Here we look at 7 single layers. For each one the table gives band gap, effective electron mass and effective hole mass, calculated with LDA (VWN) using FLEUR MaX-R8.1. These results rest on structures relaxed with PBEsol, which is another method than the one used here.

| crystal | band gap (eV) | electron mass (mₑ) | hole mass (mₑ) |
|---|---|---|---|
| ZrSe2 | 0.298 | 0.3 | 0.159 |
| HfSe2 | 0.382 | 0.3 | 0.160 |
| Rb2O | 0.627 | 0.4 | 3.033 |
| SnSe2 | 0.669 | 0.3 | 0.339 |
| Tl2O | 0.788 | 0.1 | 0.236 |
| Cs2O | 1.129 | 0.4 | 4.525 |
| Na2O | 1.150 | 0.5 | 1.050 |

- Of all the crystals here, Na2O has the largest band gap, with 1.150 eV. The smallest band gap is found for ZrSe2, with 0.298 eV.
- On the whole, a larger effective hole mass goes with a larger band gap in this table. A few crystals may not follow this.
- Rb2O and Tl2O go against this tendency. Rb2O has the larger effective hole mass of the two (3.033 mₑ and 0.236 mₑ), but its band gap of 0.627 eV is smaller than that of Tl2O, which is 0.788 eV.
- Of the crystals in the table, 3 contain selenium. These have a mean band gap of 0.450 eV. The other crystals have a mean of 0.923 eV.